Below are the maximum atomic spin moment and change in volume per atom of 10 point defects in crystals that contain silver. We calculated them with PBEsol, using the unnamed plane-wave code.

\begin{tabular}{lrrrr}
\hline
crystal & crystal structure & defect & max. spin moment of an atom (μB) & change in volume (\%) \\
\hline
CoAg & R-3m & Cd-doped, cell of 32 atoms & 1.779 & 0.435 \\
Ag3Pt & Cu3Au type & Co-doped, cell of 32 atoms & 1.863 & -0.462 \\
Cs4AgAu3O4 & Fmm2 & Pb-doped, cell of 36 atoms & 0.047 & 2.078 \\
AgCSN & C2/c & Bi-doped, cell of 32 atoms & 0.110 & 3.712 \\
InAgSe2O8 & C2/m & N-doped, cell of 48 atoms & 0.283 & -0.674 \\
TiAg & P4/nmm & Mn-doped, cell of 32 atoms & 3.010 & -0.867 \\
CdCuAgSiTe4 & I-4 & V-doped, cell of 40 atoms & 1.249 & 0.025 \\
AgBC4N4 & P-43m & Se-doped, cell of 40 atoms & 0.328 & 3.210 \\
BeAg2SnSe4 & I-4 & Cl-doped, cell of 32 atoms & 0.156 & 0.718 \\
ScV2AgO7 & C2 & W-doped, cell of 33 atoms & 0.244 & 0.473 \\
\hline
\end{tabular}

On the whole, a crystal with a larger change in volume per atom has a smaller maximum atomic spin moment. This is a tendency, not a law. Compare Cd-doped CoAg and N-doped InAgSe2O8. Cd-doped CoAg has the larger change in volume per atom, 0.435 % against -0.674 %. But its maximum atomic spin moment, 1.779 μB, is larger than the 0.283 μB of N-doped InAgSe2O8. Another counter-example is Se-doped AgBC4N4 compared with Cl-doped BeAg2SnSe4. The larger change in volume per atom belongs to Se-doped AgBC4N4, with 3.210 % against 0.718 %. Even so, Se-doped AgBC4N4 has a maximum atomic spin moment of 0.328 μB, which is larger than the 0.156 μB of Cl-doped BeAg2SnSe4. Bi-doped AgCSN has the largest change in volume per atom in the table, at 3.712 %. Mn-doped TiAg has the smallest change in volume per atom, at -0.867 %.